# Zinc vacancies and their defect formation energy, maximum shift of a host atom and outward shift of the neighbours

Here we have 6 zinc vacancies, and for each of them the defect formation energy, maximum shift of a host atom and outward shift of the neighbours as calculated with r2SCAN+D3(BJ)-ATM. The calculations were run in the unnamed plane-wave code.

<table>
<tr><th>crystal</th><th>crystal structure</th><th>defect</th><th>defect formation energy (eV)</th><th>max. shift of a host atom (Å)</th><th>mean outward shift of neighbours (Å)</th></tr>
<tr><td>Zn2BiSbO6</td><td>R-3</td><td>Zn vacancy, cell of 39 atoms</td><td>4.86</td><td>0.335</td><td>0.2</td></tr>
<tr><td>Zn5Cd2Se2S5</td><td>R3m</td><td>Zn vacancy (site 1 of 5), cell of 41 atoms</td><td>4.50</td><td>0.260</td><td>0.0</td></tr>
<tr><td>Mg2ZnCdO4</td><td>Pmm2</td><td>Zn vacancy, cell of 31 atoms</td><td>4.61</td><td>0.257</td><td>0.2</td></tr>
<tr><td>Zn2CdO3</td><td>P6_3mc</td><td>Zn vacancy (site 1 of 2), cell of 47 atoms</td><td>5.99</td><td>0.183</td><td>0.2</td></tr>
<tr><td>Zn3TeO6</td><td>R3</td><td>Zn vacancy (site 3 of 3), cell of 39 atoms</td><td>6.18</td><td>0.154</td><td>0.1</td></tr>
<tr><td>Mg2ZnO3</td><td>P-3m1</td><td>Zn vacancy, cell of 23 atoms</td><td>6.13</td><td>0.099</td><td>0.1</td></tr>
</table>

Of all the crystals listed, the Zn vacancy in Zn3TeO6 has the highest defect formation energy (6.18 eV) and the Zn vacancy in Zn5Cd2Se2S5 the lowest (4.50 eV). As a rule, though not a strict one, the crystals with a larger maximum shift of a host atom are those with a lower defect formation energy. One exception is the Zn vacancy in Zn2BiSbO6 compared with the Zn vacancy in Zn5Cd2Se2S5. Although the maximum shift of a host atom of the Zn vacancy in Zn2BiSbO6 is larger, at 0.335 Å against 0.260 Å, its defect formation energy of 4.86 eV is higher than the 4.50 eV of the Zn vacancy in Zn5Cd2Se2S5.

The defects carry no charge, and the energies assume that atoms are exchanged with the pure elements.